### Comparing volume per atom and band gap across crystals of space group Cm that contain sulfur

The following table covers 10 crystals of space group Cm that contain sulfur. It shows their calculated volume per atom and band gap, obtained with r2SCAN+rVV10 in the unnamed plane-wave code.

| crystal | volume per atom (Å³) | band gap (eV) |
|---|---|---|
| In6TeSe3S2 | 29.648 | 0.97 |
| ZnCd2Hg3Te3S3 | 28.777 | 0.00 |
| Sn3Pb3Te2SeS3 | 28.302 | 0.30 |
| Sc4Te2Se3S | 25.140 | 0.49 |
| MgCd5S6 | 24.579 | 1.87 |
| Sc4Te2SeS3 | 24.267 | 0.49 |
| Mo2Te3S | 23.944 | 0.73 |
| LaLuTa2S8 | 23.172 | 0.52 |
| Mo4TeS7 | 19.067 | 0.71 |
| TiPdMoS6 | 18.381 | 0.00 |

The largest volume per atom in this set belongs to In6TeSe3S2, and the smallest volume per atom belongs to TiPdMoS6. Their values are 29.648 Å³ and 18.381 Å³. We find no clear trend connecting volume per atom and band gap for these crystals. Compare MgCd5S6 with Sc4Te2SeS3. With a volume per atom of 24.579 Å³ and 24.267 Å³, the two are close. With a band gap of 1.87 eV and 0.49 eV, they are not.